**Substitution energy and distance to the site's neighbours in a set of point defects in crystals that contain sulfur**

Here I have collected substitution energy and distance to the site's neighbours for 11 point defects in crystals that contain sulfur. All values were calculated with PBEsol, using the unnamed plane-wave code.

| crystal | crystal structure | defect | substitution energy (eV) | mean distance to neighbours (Å) |
|---|---|---|---|---|
| Sn4Pb2Se3S3 | Pm | Cl-doped, cell of 24 atoms | -0.09 | 3.05 |
| Sn3Se5S | – | Bi-doped, sheet, cell of 27 atoms | 1.71 | 2.98 |
| Pb7Te2S5 | C2/m | Li-doped, cell of 28 atoms | -0.49 | 2.93 |
| Ga2Ag2Te3S | C2 | Sb-doped, cell of 32 atoms | 1.02 | 2.66 |
| ZnS | P6_3mc | In-doped, cell of 32 atoms | 1.98 | 2.57 |
| CdAg2SnSe2S2 | Fmm2 | As-doped, cell of 32 atoms | 1.34 | 2.55 |
| InAg2BiS4 | Pmn2_1 | Hg-doped, cell of 32 atoms | 1.61 | 2.55 |
| MgHgS2 | Cm | Ag-doped, cell of 32 atoms | 3.54 | 2.47 |
| ZnGa2S4 | – | Cu-doped, sheet, cell of 28 atoms | 1.20 | 2.41 |
| IrS2 | Pnma | P-doped, cell of 48 atoms | 0.64 | 2.34 |
| Cu2ZnSnS4 | I-4 | Ta-doped, cell of 40 atoms | 1.39 | 2.31 |

Knowing the distance to the site's neighbours of a crystal here says little about its substitution energy. For the defect energies, the defects are neutral and the pure elements serve as the source and sink of atoms.